Crystals that contain oxygen, calculated mean nearest-neighbour distance and band gap

Listed: mean nearest-neighbour distance and band gap of 7 crystals that contain oxygen. All values were calculated with PBEsol in VASP.

| crystal | mean nearest-neighbour distance (Å) | band gap (eV) |
|---|---|---|
| Li4H8BrCl3O4 (Pm) | 1.4317 | 5.079 |
| LaAl4Bi3O12 (Im-3m) | 2.0347 | 2.410 |
| WMo2TeO12 (Cm) | 1.8178 | 0.794 |
| Ba2CuWO6 (P4/mmm) | 2.1158 | 0.000 |
| MoSn3O8 (Immm) | 2.0188 | 0.000 |
| In3Ag5O4 (C2/m) | 2.1262 | 0.000 |
| Zn2Sn3O5 (I4/mmm) | 2.0737 | 0.000 |

Of all entries, the mean nearest-neighbour distance is largest for In3Ag5O4, at 2.1262 Å, and smallest for Li4H8BrCl3O4, at 1.4317 Å. The mean nearest-neighbour distance and the band gap tend to move in opposite directions. LaAl4Bi3O12 and WMo2TeO12 run against this. LaAl4Bi3O12 has the larger mean nearest-neighbour distance (2.0347 Å against 1.8178 Å), but its band gap, 2.410 eV, is larger than the 0.794 eV of WMo2TeO12. For LaAl4Bi3O12 and MoSn3O8, the mean nearest-neighbour distances nearly coincide at 2.0347 Å and 2.0188 Å, whereas the band gap is 2.410 eV for LaAl4Bi3O12 and 0.000 eV for MoSn3O8.